Crystals of space group R-3m compared by minimum direct gaps

Calculations with revPBE in Quantum ESPRESSO gave the minimum direct gaps of the 10 crystals of space group R-3m in this table. The geometries come from an earlier relaxation with another method, PBEsol. Only the mean atomic mass is taken from the formula. The calculations do not supply it.

| crystal | mean atomic mass (u) | minimum direct gap (eV) |
|---|---|---|
| MgO | 20 | 4.283 |
| Pb2TeSe | 155 | 0.565 |
| AlGaAu6F12 | 75 | 0.173 |
| Y2In3N5 | 59 | 1.408 |
| Pb2TeS | 144 | 0.611 |
| K4PdPt | 76 | 0.996 |
| TlBiTe2 | 167 | 0.295 |
| Cs4PdPt | 139 | 1.076 |
| Li5NCl2 | 15 | 2.268 |
| KLuF4 | 48 | 7.531 |

KLuF4 has the largest minimum direct gap in the table, 7.531 eV. AlGaAu6F12 has the smallest minimum direct gap, 0.173 eV. As a tendency, the mean atomic mass is lower where the minimum direct gap is larger.

An exception: Pb2TeS has a larger minimum direct gap than AlGaAu6F12 (0.611 eV against 0.173 eV), and still its mean atomic mass of 144 u is higher than that of AlGaAu6F12, 75 u. For the 3 crystals that contain tellurium, the mean minimum direct gap is 0.490 eV. For the rest it is 2.534 eV.